## Crystals that contain carbon compared by elastic constant C12, formation energy, elastic constant C13 and elastic constant C44

We calculated the elastic constant C12, formation energy, elastic constant C13 and elastic constant C44 of 13 crystals that contain carbon with PET-OMat-S, using UPET 0.3.1, and collected the results in the table below.

| crystal | structure | C12 (GPa) | formation energy (eV/atom) | C13 (GPa) | C44 (GPa) |
|---|---|---|---|---|---|
| VInGeC | R3m | 62.3 | 0.6770 | 64.47 | 12.2 |
| LuFe2B2C | I4/mmm | 160.7 | −0.4087 | 86.77 | 55.5 |
| HfTi2CN2 | P3m1 | 141.5 | −1.4995 | 150.62 | 171.8 |
| HfMoCN | P3m1 | 165.2 | −0.6908 | 122.56 | 138.0 |
| Ta2Nb3MoC6 | P3m1 | 182.1 | −0.4563 | 211.32 | 200.4 |
| PrRu3C2 | P6/mmm | 153.1 | −0.0036 | 119.62 | 100.5 |
| MgV2C2 | P4mm | 85.0 | 0.0000 | 52.47 | 3.7 |
| Ti3Ta3Al2C4 | P-3m1 | 88.5 | −0.7445 | 102.48 | 134.1 |
| Mg3ZnC4N8 | R-3m | 38.4 | −0.5535 | 59.51 | 8.0 |
| Ta5W2C7 | R-3m | 202.6 | −0.3756 | 227.42 | 189.0 |
| TiSi4C5 | P3m1 | 100.7 | −0.1782 | 63.40 | 56.3 |
| TiNbC | P3m1 | 86.5 | −0.5676 | 84.82 | 33.4 |
| VGaSiC | P3m1 | 88.6 | 0.5137 | 94.30 | 23.4 |

The elastic constant C12 is highest for Ta5W2C7 (202.6 GPa) and lowest for Mg3ZnC4N8 (38.4 GPa). On the whole, the elastic constant C44 goes up with the elastic constant C12: where the elastic constant C12 is higher, the elastic constant C44 is mostly higher too. One exception is LuFe2B2C compared with Ti3Ta3Al2C4: LuFe2B2C has the higher elastic constant C12 of the two (160.7 GPa against 88.5 GPa), yet its elastic constant C44 is lower (55.5 GPa against 134.1 GPa).